**Crystals that contain nitrogen and their calculated mean nearest-neighbour distance, density and density of states near the Fermi level**

This table holds calculated values of the mean nearest-neighbour distance, density and density of states near the Fermi level for 10 crystals that contain nitrogen, obtained with rev-vdW-DF2 in VASP. Not every crystal here is known to exist outside of calculations, and this kind of calculation cannot settle whether it can be made.

| crystal | mean nearest-neighbour distance (Å) | density (g/cm³) | DOS within 0.2 eV of the Fermi level (states/eV per atom) |
|---|---|---|---|
| AlB4SbN4 (Cm) | 1.5511 | 3.0 | 0.1 |
| CoNiN2Cl2 (Amm2) | 1.9385 | 4.3 | 0.5 |
| AlBSbN (Pmm2) | 1.7746 | 4.4 | 0.2 |
| YAl2BN4 (P3m1) | 2.0419 | 4.7 | 0.2 |
| BaRuN2 (R3m) | 2.0406 | 6.5 | 0.6 |
| InB2SbN2 (P3m1) | 1.8832 | 6.5 | 0.1 |
| AuBIN (P3m1) | 1.8764 | 7.7 | 0.3 |
| MoN (P6_3/mmc) | 2.1598 | 9.1 | 0.4 |
| Mo3N (P6_322) | 2.0761 | 9.6 | 0.7 |
| Hf2InN (P6_3/mmc) | 2.4494 | 12.1 | 0.4 |

The table shows a general tendency for the density to increase along with the mean nearest-neighbour distance, although not in every case. Compared with AuBIN, YAl2BN4 has a larger mean nearest-neighbour distance, 2.0419 Å against 1.8764 Å, but a density that is lower, 4.7 g/cm³ against 7.7 g/cm³. The density ranges from 3.0 g/cm³ for AlB4SbN4 to 12.1 g/cm³ for Hf2InN. For the crystals that contain aluminium, 3 in number, the mean density is 4.0 g/cm³, while the remaining crystals average 8.0 g/cm³. YAl2BN4 and Mo3N have nearly the same mean nearest-neighbour distance, 2.0419 Å and 2.0761 Å, but their density differs clearly: 4.7 g/cm³ against 9.6 g/cm³.